For 9 crystals that contain antimony, the mean nearest-neighbour distance, density and refractive index below were calculated with r2SCAN in the unnamed code. Unlike the other columns, the mean atomic mass follows directly from the formula.

<table>
<tr><th>crystal</th><th>structure</th><th>mean nearest-neighbour distance (Å)</th><th>density (g/cm³)</th><th>long-wavelength refractive index</th><th>mean atomic mass (u)</th></tr>
<tr><td>Cs2Ca2SbAs</td><td>P4mm</td><td>3.32</td><td>3.721</td><td>2.3</td><td>90</td></tr>
<tr><td>Cs2AgSbCl6</td><td>Fm-3m</td><td>2.89</td><td>3.828</td><td>2.0</td><td>71</td></tr>
<tr><td>Li2YSbSe4</td><td>P2/m</td><td>2.84</td><td>4.823</td><td>2.9</td><td>68</td></tr>
<tr><td>KSbS2</td><td>C2/c</td><td>2.64</td><td>3.129</td><td>2.3</td><td>56</td></tr>
<tr><td>CdSbS2Br</td><td>C2/m</td><td>2.60</td><td>4.973</td><td>2.7</td><td>76</td></tr>
<tr><td>Na3SbSe2S2</td><td>Fmm2</td><td>2.59</td><td>3.416</td><td>2.2</td><td>52</td></tr>
<tr><td>SrBiSbO6</td><td>P312</td><td>2.07</td><td>6.213</td><td>1.9</td><td>57</td></tr>
<tr><td>PbSb2O6</td><td>P-31m</td><td>2.06</td><td>6.853</td><td>2.0</td><td>61</td></tr>
<tr><td>B3Sb2P</td><td>Cmc2_1</td><td>2.06</td><td>5.439</td><td>3.2</td><td>51</td></tr>
</table>

Mean nearest-neighbour distance and mean atomic mass mostly rise together here. Na3SbSe2S2 runs against this: its mean nearest-neighbour distance is larger than that of PbSb2O6 (2.59 Å against 2.06 Å), but its mean atomic mass is lower (52 u against 61 u). Another pair runs against the tendency: Li2YSbSe4 has the larger mean nearest-neighbour distance (2.84 Å, against 2.60 Å for CdSbS2Br) but the lower mean atomic mass (68 u, against 76 u). CdSbS2Br and Na3SbSe2S2 have nearly the same mean nearest-neighbour distance (2.60 Å and 2.59 Å) but clearly different mean atomic mass: 76 u against 52 u.